**Calculated distance to the site's neighbours and change in volume per atom of point defects in crystals that contain silicon**

For 16 point defects in crystals that contain silicon, we calculated the distance to the site's neighbours and change in volume per atom with r2SCAN, using the unnamed plane-wave code. The results are collected in the table below.

\begin{tabular}{lrrrr}
\hline
crystal & crystal structure & defect & mean distance to neighbours (Å) & change in volume (\%) \\
\hline
Si & diamond & Ir-doped, cell of 54 atoms & 2.32 & -0.24 \\
Sc5Si3 & P6\_3/mcm & Zr-doped, cell of 48 atoms & 2.85 & 0.01 \\
Si3Ge3SnC & Pmm2 & 8.33\% Al & 2.21 & 0.19 \\
Si2Ge3C & P3m1 & Al-doped, cell of 54 atoms & 2.37 & 0.29 \\
ThOsSi3 & I4mm & 6.67\% Ge & 2.65 & 0.61 \\
HfSiC2 & P-4m2 & B-doped, cell of 32 atoms & 2.15 & 0.94 \\
Ir3Si & I4/mcm & 25\% Ge & 2.55 & 1.03 \\
ThLaPt4Si4 & Cmmm & Ga-doped, cell of 30 atoms & 2.65 & 1.17 \\
NiSi2 & fluorite & W-doped, cell of 48 atoms & 2.44 & 1.76 \\
TaSi4C5 & P3m1 & Bi-doped, cell of 40 atoms & 2.40 & 1.77 \\
SiC & zinc blende & Cd-doped, cell of 54 atoms & 2.16 & 1.85 \\
CoPtSiGe & Pmc2\_1 & Ga-doped, cell of 32 atoms & 2.64 & 1.94 \\
WSi2 & I4/mmm & Ge-doped, cell of 27 atoms & 2.69 & 1.98 \\
UOs2Si2 & I4/mmm & Bi-doped, cell of 40 atoms & 2.63 & 2.22 \\
Ni3Si & Cu3Au type & Sb-doped, cell of 32 atoms & 2.55 & 2.62 \\
SiO2 & C2/c & Yb-doped, cell of 36 atoms & 2.02 & 7.43 \\
\hline
\end{tabular}

For these crystals, knowing the change in volume per atom says little about the distance to the site's neighbours. A mean distance to the site's neighbours of 2.26 Å is found for the 5 crystals that contain carbon, compared with 2.54 Å for the rest.